We used SIESTA with PBEsol+D3 to calculate the electron affinity and minimum direct gap of 8 films that contain silicon, and the table summarizes what came out. All structures were relaxed with PBEsol before these calculations.

| crystal | crystal structure | film | electron affinity (eV) | minimum direct gap (eV) |
|---|---|---|---|---|
| Be3Si3AsP5(11-20) | – | 11 Å, As at the surface | 4.96 | 0.909 |
| Si2GeN4(010) | P2_1/m | 7.4 Å | 4.76 | 0.993 |
| Be3Si3SbP5(11-20) | – | 11 Å, Sb at the surface | 4.64 | 0.801 |
| SiO2(0001) | P3_221 | 10.9 Å | 4.62 | 3.877 |
| Si3N4(0001) | P6_3/m | 7.3 Å | 3.98 | 1.793 |
| SiGeO4(001) | P2_1/c | 4.7 Å | 3.88 | 4.227 |
| SiC(110) | zinc blende | 9.3 Å, H-capped | 3.19 | 1.922 |
| MgSiN2(100) | Pna2_1 | 13.2 Å | 2.37 | 2.414 |

Across the table, the minimum direct gap ranges from 0.801 eV for Be3Si3SbP5(11-20) to 4.227 eV for SiGeO4(001). On the whole, crystals with a larger electron affinity tend to have a smaller minimum direct gap, although the trend is not without exceptions.

A counterexample is SiO2(0001), whose electron affinity (4.62 eV) is larger than that of SiC(110) (3.19 eV) but whose minimum direct gap (3.877 eV) is larger than the value for SiC(110) (1.922 eV). Although the electron affinity is almost identical for Be3Si3SbP5(11-20) (4.64 eV) and SiO2(0001) (4.62 eV), the minimum direct gap is 0.801 eV for the former and 3.877 eV for the latter.